Computed maximum shift of a host atom and outward shift of the neighbours for point defects in crystals that contain phosphorus

The table lists the maximum shift of a host atom and outward shift of the neighbours of 15 point defects in crystals that contain phosphorus, calculated with MACE-MPA-0 in MACE 0.3.16.

```
crystal,crystal structure,defect,max. shift of a host atom (Å),mean outward shift of neighbours (Å)
Al4SbAsP2,Cm,"P vacancy (site 2 of 2), cell of 31 atoms",1.42,-0.41
AlInP2,P-4m2,"P vacancy (next to 4 In), −1% biaxial strain in the (001) plane, cell of 31 atoms",0.37,-0.37
Ga4SbAsP2,I-4,"Sb vacancy, cell of 31 atoms",0.77,-0.31
GaAlP2,P3m1,"P vacancy (next to 1 Al and 3 Ga), cell of 31 atoms",0.30,-0.27
Al3SbAsP,P3m1,"Al vacancy (next to 3 As and 1 Sb), cell of 23 atoms",0.43,-0.27
GaInP2,P3m1,"P vacancy (next to 3 Ga and 1 In), cell of 35 atoms",0.94,-0.27
Al2GaIn2P5,R3m,"Al vacancy (site 2 of 2), cell of 29 atoms",0.24,-0.10
Al5GaP6,Cm,"Al vacancy (site 1 of 5), cell of 35 atoms",0.12,-0.09
Al2AsP,R-3m,"P-on-Al antisite, cell of 52 atoms",0.10,-0.08
Ga3As2P,P3m1,"P-on-As antisite (site 1 of 2), −0.75% biaxial strain in the (0001) plane, cell of 24 atoms",0.09,-0.07
GaInAsP,P3m1,"As-on-In antisite, cell of 36 atoms",0.06,-0.05
MgCuP,Pnma,"Mg vacancy, cell of 23 atoms",0.11,0.00
Al6Sb3As2P,Pm,"As-on-Al antisite (site 4 of 6), cell of 48 atoms",0.15,0.09
Al2In2AsP3,Amm2,"As-on-Al antisite (next to 4 P), cell of 32 atoms",0.11,0.10
LuNiP,half-Heusler,"P vacancy, cell of 23 atoms",0.12,0.12
```

- A larger maximum shift of a host atom is, for the most part, accompanied by a smaller outward shift of the neighbours.
- The P vacancy in LuNiP and the P-on-As antisite in Ga3As2P run against this tendency. The maximum shift of a host atom of the P vacancy in LuNiP is larger (0.12 Å against 0.09 Å), yet its outward shift of the neighbours is larger (0.12 Å against -0.07 Å).
- The largest maximum shift of a host atom in the table belongs to the P vacancy in Al4SbAsP2 (1.42 Å). The smallest belongs to the As-on-In antisite in GaInAsP (0.06 Å).
- Of the crystals listed, 4 contain antimony. Their mean maximum shift of a host atom is 0.69 Å, while that of the others is 0.23 Å.